# Calculated distance to the site's neighbours, change in volume per atom and density of states near the Fermi level of point defects in crystals that contain lanthanum

In the following table, 6 point defects in crystals that contain lanthanum are compared by their distance to the site's neighbours, change in volume per atom and density of states near the Fermi level, as calculated with rSCAN in VASP 6.6.1.

```json
[
  {"crystal": "LaNi2As2", "crystal structure": "P4/nmm", "defect": "25% Si", "mean distance to neighbours (Å)": 2.4055, "change in volume (%)": -1.06, "DOS within 0.4 eV of the Fermi level (states/eV per atom)": 0.497},
  {"crystal": "LaSn3", "crystal structure": "Cu3Au type", "defect": "Sb-doped, cell of 32 atoms", "mean distance to neighbours (Å)": 3.4039, "change in volume (%)": 0.08, "DOS within 0.4 eV of the Fermi level (states/eV per atom)": 0.549},
  {"crystal": "Ca3LaSi8", "crystal structure": "P-4m2", "defect": "12.5% Al", "mean distance to neighbours (Å)": 2.4369, "change in volume (%)": 0.66, "DOS within 0.4 eV of the Fermi level (states/eV per atom)": 0.264},
  {"crystal": "LaIn3", "crystal structure": "Cu3Au type", "defect": "16.7% Sb", "mean distance to neighbours (Å)": 3.3824, "change in volume (%)": 0.94, "DOS within 0.4 eV of the Fermi level (states/eV per atom)": 0.522},
  {"crystal": "Ba2LaCu3O7", "crystal structure": "Pmmm", "defect": "14.3% N", "mean distance to neighbours (Å)": 1.9231, "change in volume (%)": 1.42, "DOS within 0.4 eV of the Fermi level (states/eV per atom)": 0.408},
  {"crystal": "LaY", "crystal structure": "P3m1", "defect": "12.5% K", "mean distance to neighbours (Å)": 3.7693, "change in volume (%)": 2.13, "DOS within 0.4 eV of the Fermi level (states/eV per atom)": 1.490}
]
```

- Crystals with a higher density of states near the Fermi level generally have a larger distance to the site's neighbours as well.
- Compared with Ca3LaSi8 with 12.5% Al, LaNi2As2 with 25% Si has a higher density of states near the Fermi level (0.497 states/eV per atom versus 0.264 states/eV per atom) but a smaller distance to the site's neighbours (2.4055 Å versus 2.4369 Å), contrary to the general pattern.
- At 3.7693 Å, LaY with 12.5% K has the largest distance to the site's neighbours in the table, and Ba2LaCu3O7 with 14.3% N, at 1.9231 Å, has the smallest.